We calculated the Debye temperature, band gap and Young's modulus of 9 crystals that contain oxygen with PBE, using the unnamed code. The values are collected below.

```
crystal	elastic Debye temperature (K)	band gap (eV)	Young's modulus (GPa)
InAu7O4 (C2/m)	88.23	0.479	15.8
Ti2N2O (Cmc2_1)	428.53	2.091	81.1
BaNb2O6 (P-31m)	345.20	3.431	87.5
CaAl2Ga2O7 (P-1)	474.98	3.205	108.5
CuScO2 (P6_3/mmc)	459.06	2.362	125.7
SrZnO2 (Pnma)	415.42	2.113	126.4
ZnCdGeO4 (Pmma)	433.70	0.646	145.4
SnO2 (rutile)	509.00	0.680	217.2
GeSnO4 (Immm)	571.26	0.722	239.5
```

Knowing the band gap of a crystal in this table says little about its Young's modulus. At the two ends of the band gap range are BaNb2O6, with 3.431 eV, and InAu7O4, with 0.479 eV.